## Computed densities of states near the Fermi level for crystals of space group P4mm that contain tin

The table gives the densities of states near the Fermi level calculated for 8 crystals of space group P4mm that contain tin. The calculations were performed with VASP 6.6.1 at the r2SCAN level. All calculations were performed on geometries previously relaxed with PBEsol. Unlike the other columns, the mean atomic mass is determined by the composition alone and was not calculated.

| crystal | mean atomic mass (u) | DOS within 0.2 eV of the Fermi level (states/eV per atom) |
|---|---|---|
| Mn3Fe3Sn2 | 71 | 0.6 |
| NbSnPb2O6 | 72 | 0.2 |
| Mn3Co3Sn2 | 72 | 0.7 |
| CoCu2Sn | 76 | 0.5 |
| Mn3Ru3Sn2 | 88 | 0.8 |
| Ni3Ag3Sn2 | 92 | 0.5 |
| Mn3Ir3Sn2 | 122 | 0.6 |
| CuAu2Sn | 144 | 0.3 |

The density of states near the Fermi level ranges from 0.2 states/eV per atom for NbSnPb2O6 to 0.8 states/eV per atom for Mn3Ru3Sn2. When the mean atomic mass is compared with the density of states near the Fermi level, no clear pattern emerges. Averaged over the 4 crystals that contain manganese, the density of states near the Fermi level is 0.7 states/eV per atom. For the rest of the table, the average is 0.4 states/eV per atom.